**Computed densities of states near the Fermi level across crystals of space group P3m1**

Below are the densities of states near the Fermi level for 10 crystals of space group P3m1, calculated with r2SCAN as implemented in VASP. These calculations start from structures that had already been relaxed with PBEsol. The mean atomic mass is included for reference and follows from the formula, not from any calculation. Whether all of these crystals can actually be made is not something these calculations can answer, and some have so far existed only on paper.

```
crystal      DOS within 0.2 eV of the Fermi level (states/eV per atom)  mean atomic mass (u)
Ga2AsN                                                            0.12                    57
Ge5Sn3                                                            0.12                    90
Hg2PI                                                             0.27                   140
Hg2AsI                                                            0.28                   151
GaSbAsN                                                           0.29                    70
Hg2SbI                                                            0.34                   162
Hg2BiI                                                            0.40                   184
AlWCO                                                             0.41                    60
Al4Ni3Cu2Ir                                                       0.49                    60
NiPb2TeSe2                                                        0.51                   126
```

Going down the group in the series Hg2PI 0.27 states/eV per atom, Hg2AsI 0.28 states/eV per atom, Hg2SbI 0.34 states/eV per atom, Hg2BiI 0.40 states/eV per atom, the density of states near the Fermi level rises at every step. The mean atomic mass does not follow the density of states near the Fermi level in any clear way in this set. The mean density of states near the Fermi level is 0.23 states/eV per atom over the 3 crystals that contain arsenic and 0.36 states/eV per atom over the others.